For 10 crystals of four elements, the table lists volume per atom and density. These are calculated values, obtained with PET-MAD-S 1.6 in UPET. The mean atomic masses come straight from the chemical formulae rather than from the calculations.

\begin{tabular}{lrrrr}
\hline
crystal & structure & volume per atom (Å³) & density (g/cm³) & mean atomic mass (u) \\
\hline
Co3Pd2PtO6 & C2/m & 10.24 & 9.2 & 56.73 \\
YSc4BN6 & P2/m & 11.27 & 4.5 & 30.30 \\
MgCdMo2O8 & P2 & 11.69 & 5.4 & 38.05 \\
AlGaIn2N4 & Pm & 13.15 & 6.0 & 47.80 \\
Zr2TiMoSi4 & Pm & 15.89 & 5.7 & 54.83 \\
Zr3Ti4NbSi8 & Pmm2 & 16.23 & 5.0 & 48.92 \\
ZrGeSn3C3 & R3m & 18.90 & 6.1 & 69.50 \\
Zr3HfIn6Au6 & I-42m & 19.93 & 12.1 & 145.18 \\
GaInBAs3 & P3m1 & 21.42 & 5.4 & 70.02 \\
Si3GeSn2Sb8 & Pm & 31.65 & 5.1 & 97.74 \\
\hline
\end{tabular}

The table suggests that the mean atomic mass tends to be higher in crystals whose volume per atom is larger, at least as a rule. Take AlGaIn2N4 and Co3Pd2PtO6, which do not fit: the volume per atom of AlGaIn2N4 is larger (13.15 Å³, against 10.24 Å³ for Co3Pd2PtO6), whilst its mean atomic mass is lower (47.80 u, against 56.73 u).